For 12 crystals of three elements, density of states near the Fermi level, formation energy and mean nearest-neighbour distance were computed with PBE, using VASP 6.6.1, and are collected below.

| crystal | structure | DOS within 0.2 eV of the Fermi level (states/eV per atom) | formation energy (eV/atom) | mean nearest-neighbour distance (Å) |
|---|---|---|---|---|
| Sb2AsP | R3m | 0.2 | 0.186 | 2.6478 |
| Co2NiW3 | P-3m1 | 1.0 | 0.084 | 2.4977 |
| In3Ag3Sn2 | Pmm2 | 0.4 | 0.065 | 2.9507 |
| ZrRu2W | P4/mmm | 1.0 | −0.158 | 2.7275 |
| NiAuSn2 | P-3m1 | 0.5 | −0.231 | 2.6671 |
| ScAlAu | half-Heusler | 1.3 | −0.604 | 2.7439 |
| Ca2WN2 | C2/m | 0.4 | −0.710 | 2.1248 |
| TlHF2 | P4/mmm | 0.1 | −1.020 | 2.0585 |
| TiTaN | Cmmm | 0.6 | −1.073 | 2.0827 |
| ZrV2N3 | I4/mmm | 0.7 | −1.164 | 2.0280 |
| HfNb2N3 | I4/mmm | 0.4 | −1.281 | 2.1879 |
| MnWO4 | Cmmm | 0.3 | −1.905 | 1.9615 |

Crystals with a larger mean nearest-neighbour distance tend to have a higher formation energy as well, though not in every case. An exception is ScAlAu against Co2NiW3. Its mean nearest-neighbour distance is larger (2.7439 Å against 2.4977 Å), yet its formation energy is lower (−0.604 eV/atom against 0.084 eV/atom). Of all entries, In3Ag3Sn2 comes out with the largest mean nearest-neighbour distance (2.9507 Å) and MnWO4 with the smallest mean nearest-neighbour distance (1.9615 Å).